I calculated the surface energy and mean nearest-neighbour distance of 19 films with (10-10) faces with MACE-MPA-0, using MACE 0.3.16, and the values are collected below.

```
crystal          crystal structure    film  surface energy (J/m²)  mean nearest-neighbour distance (Å)
NbC(10-10)               NiAs type  10.7 Å                   2.29                               2.2075
Al3Cu2(10-10)                P-3m1   7.2 Å                   1.31                               2.4849
ZrVC2(10-10)                  R-3m   3.6 Å                   2.62                               2.0758
NiRu(10-10)                   R-3m   3.8 Å                   2.28                               2.4929
HfNi2Sb(10-10)            P6_3/mmc   3.6 Å                   2.07                               2.4636
CoRh(10-10)              NiAs type   9.0 Å                   2.03                               2.5244
In6PN5(10-10)                 P31m   5.5 Å                   1.18                               2.1418
MgZnSe2(10-10)              P6_3mc  10.8 Å                   0.44                               2.4612
Al2Si(10-10)             CdI2 type  17.2 Å                   0.75                               2.6684
TiSiC2(10-10)               P6_3mc   5.6 Å                   1.86                               1.8713
Hf(10-10)                      hcp  13.7 Å                   1.83                               3.0726
ThRh2(10-10)              P6_3/mmc  16.2 Å                   1.53                               2.7621
GdMgGa(10-10)                P-62m  18.8 Å                   1.19                               2.9029
MnBi(10-10)              NiAs type  14.9 Å                   0.72                               2.8284
CuPd3Sn4(10-10)              P-3m1   3.6 Å                   0.68                               2.6383
AlN(10-10)                P6_3/mmc  11.5 Å                   1.71                               1.8872
W2Mo(10-10)                  P-3m1  15.4 Å                   3.64                               2.6922
Sc2In(10-10)              P6_3/mmc  12.9 Å                   1.25                               2.9819
Ti(10-10)                   P6/mmm  18.5 Å                   2.28                               2.6545
```

The surface energy ranges from 0.44 J/m² for MgZnSe2(10-10) to 3.64 J/m² for W2Mo(10-10). There is no clear pattern connecting the mean nearest-neighbour distance with the surface energy in these data. The 3 crystals that contain carbon have a mean surface energy of 2.26 J/m², the others one of 1.56 J/m².